## The ionisation energy and band gap of films with (100) faces

The table below lists the ionisation energy and band gap of 13 films with (100) faces, all calculated with PBEsol in CP2K. The atomic positions and cell shapes come from an earlier relaxation with PBE, a different method from the one used for the values themselves.

\begin{tabular}{lrrrr}
\hline
crystal & crystal structure & film & ionisation energy (eV) & band gap (eV) \\
\hline
NaTaO3(100) & Cmcm & 7.2 Å & 7.476 & 4.008 \\
ZrHfO4(100) & P2\_1 & 5.1 Å & 7.431 & 3.431 \\
Mg2ClF3(100) & – & 9 Å, Cl at the surface & 7.335 & 3.174 \\
SiO2(100) & I4\_1/amd & 5.3 Å & 7.194 & 3.990 \\
TaVO5(100) & Pmn2\_1 & 3.8 Å & 7.106 & 2.194 \\
Mg2HF3(100) & – & 9 Å, H at the surface & 6.512 & 4.226 \\
Sr2TiSnO6(100) & I4/m & 11.3 Å & 6.384 & 2.586 \\
PbSbClO2(100) & Cmcm & 11.4 Å & 6.288 & 1.723 \\
GaAlN2(100) & Pca2\_1 & 11.0 Å & 5.782 & 2.063 \\
Si4GeSn(100) & Imm2 & 4.0 Å, H-capped & 4.763 & 1.463 \\
AlGa4As5(100) & I-4 & 13.6 Å & 4.372 & 0.800 \\
LaCuSeO(100) & P4/nmm & 8.1 Å & 3.672 & 1.419 \\
TiBrCl(100) & P4/nmm & 4.6 Å & 3.627 & 0.198 \\
\hline
\end{tabular}

- The ionisation energy and the band gap are broadly linked, in that crystals with a higher ionisation energy mostly show a larger band gap.
- Compare ZrHfO4(100) and Mg2HF3(100): the ionisation energy is higher for ZrHfO4(100) (7.431 eV, against 6.512 eV), while the band gap is smaller (3.431 eV, against 4.226 eV).
- The largest band gap belongs to Mg2HF3(100) (4.226 eV), while TiBrCl(100) has the smallest (0.198 eV).
- SiO2(100) and TaVO5(100) are a near match in ionisation energy (7.194 eV and 7.106 eV) but not in band gap, which is 3.990 eV for SiO2(100) and 2.194 eV for TaVO5(100).